### Computed maximum zone-centre phonon frequency without LO shift, lattice parameter a and minimum optical phonon frequency of crystals of space group Pmm2 that contain phosphorus

Below are the maximum zone-centre phonon frequency without LO shift, lattice parameter a and minimum optical phonon frequency of 6 crystals of space group Pmm2 that contain phosphorus. All values were calculated with LDA using SIESTA 5.4.2.

| crystal | max. phonon at Γ, no LO shift (cm⁻¹) | a (Å) | min. optical phonon at Γ (cm⁻¹) |
|---|---|---|---|
| TaNbP2 | 405 | 3.2700 | 121.5 |
| AlGaPN | 592 | 3.4654 | 153.0 |
| AlInAsP | 413 | 4.0475 | 78.6 |
| AlGaSbP | 407 | 4.0744 | 72.9 |
| AlGaBiP | 392 | 4.1333 | 55.9 |
| Mg3AsP | 374 | 4.2268 | 105.4 |

As a rule, a higher maximum zone-centre phonon frequency without LO shift goes with a smaller lattice parameter a in this table, though not in every case. AlInAsP and TaNbP2 go against this tendency. The maximum zone-centre phonon frequency without LO shift of AlInAsP is higher (413 cm⁻¹ against 405 cm⁻¹), but its lattice parameter a is larger (4.0475 Å against 3.2700 Å). The maximum zone-centre phonon frequency without LO shift of TaNbP2 is 405 cm⁻¹, close to the 407 cm⁻¹ of AlGaSbP, yet the lattice parameter a is 3.2700 Å against 4.0744 Å.